Change in volume per atom and density of states near the Fermi level of point defects in crystals that contain indium

Here we look at 19 point defects in crystals that contain indium. For each one, PBE calculations in VASP gave the change in volume per atom and density of states near the Fermi level shown in the table.

| crystal | crystal structure | defect | change in volume (%) | DOS within 0.4 eV of the Fermi level (states/eV per atom) |
|---|---|---|---|---|
| In2AsN | P3m1 | 25% Cd | -2.83 | 0.242 |
| InTl | R-3m | Mg-doped, cell of 32 atoms | -0.74 | 0.574 |
| InPd5As | P4/mmm | Sb-doped, cell of 28 atoms | 1.80 | 0.239 |
| Al5InAs6 | P-3m1 | 20% Pb | 8.28 | 0.369 |
| LiIn2Ru | Heusler | Ge-doped, cell of 32 atoms | -1.17 | 0.492 |
| In3Ag5 | P-3m1 | Pb-doped, cell of 32 atoms | 1.67 | 0.358 |
| Ga2InSb2P | P3m1 | Ge-doped, cell of 24 atoms | -2.73 | 0.148 |
| GaInSe2 | P4/mmm | P-doped, cell of 32 atoms | -0.72 | 0.389 |
| Hf4AlInC2 | P-6m2 | Cd-doped, cell of 32 atoms | 0.07 | 0.339 |
| In2Pd2Bi | P3m1 | 8.33% Pb | 1.19 | 0.432 |
| InNi3Bi | P-6m2 | Cd-doped, cell of 30 atoms | -0.01 | 0.715 |
| In3AsPN | P3m1 | C-doped, cell of 24 atoms | -0.31 | 0.150 |
| BaIn4Si3 | P4/mmm | 16.7% As | 1.66 | 0.448 |
| GaIn2SbAs2 | P3m1 | Hg-doped, cell of 24 atoms | -0.55 | 0.148 |
| AlInCu | Amm2 | 25% Hg | -0.16 | 0.357 |
| InAuSb2 | R3m | Mg-doped, cell of 28 atoms | -0.51 | 0.654 |
| GaIn2Te3 | P-3m1 | Sn-doped, cell of 24 atoms | 1.84 | 0.465 |
| In2Ni3S2 | R-3m | Cd-doped, cell of 28 atoms | -0.05 | 0.478 |
| InTe | rock salt | Br-doped, cell of 32 atoms | 1.01 | 0.481 |

The 5 crystals that contain arsenic have a mean density of states near the Fermi level of 0.230 states/eV per atom, the others one of 0.452 states/eV per atom. Compare the change in volume per atom and density of states near the Fermi level columns: no clear pattern links them.